Table of minimum direct gaps for crystals of three elements

We look at 13 crystals of three elements in this table. The minimum direct gaps were calculated with PW91, using ABINIT. We did not relax the structures with the same method. That step was done with PBEsol. Mean atomic mass comes straight from the chemical formula, not from the calculations.

<table>
<tr><th>crystal</th><th>structure</th><th>minimum direct gap (eV)</th><th>mean atomic mass (u)</th></tr>
<tr><td>TiSiC2</td><td>R3m</td><td>1.39</td><td>25</td></tr>
<tr><td>AlInO3</td><td>P6_3/mmc</td><td>2.69</td><td>38</td></tr>
<tr><td>Al2GaSb3</td><td>P3m1</td><td>0.49</td><td>81</td></tr>
<tr><td>ZrSO</td><td>P4/nmm</td><td>0.72</td><td>46</td></tr>
<tr><td>Si5GeN8</td><td>Pm</td><td>4.25</td><td>23</td></tr>
<tr><td>AlGa2N3</td><td>P6_3mc</td><td>2.55</td><td>35</td></tr>
<tr><td>AlInAs2</td><td>R3m</td><td>0.56</td><td>73</td></tr>
<tr><td>HfSnS4</td><td>Pmmn</td><td>0.85</td><td>71</td></tr>
<tr><td>AlInP2</td><td>R3m</td><td>1.61</td><td>51</td></tr>
<tr><td>GaAlP2</td><td>R3m</td><td>1.85</td><td>40</td></tr>
<tr><td>K5CuSe3</td><td>P-62m</td><td>0.71</td><td>55</td></tr>
<tr><td>TaNbO5</td><td>Pm</td><td>2.47</td><td>51</td></tr>
<tr><td>ZnCdTe2</td><td>R3m</td><td>0.77</td><td>108</td></tr>
</table>

The mean atomic mass and the minimum direct gap mostly move in opposite directions here. Where the mean atomic mass is higher, the minimum direct gap is usually smaller. Compare TaNbO5 with TiSiC2. The mean atomic mass is 51 u for TaNbO5 and 25 u for TiSiC2. By the tendency, you would expect the opposite of what we find: the minimum direct gap of TaNbO5 is larger, 2.47 eV against 1.39 eV.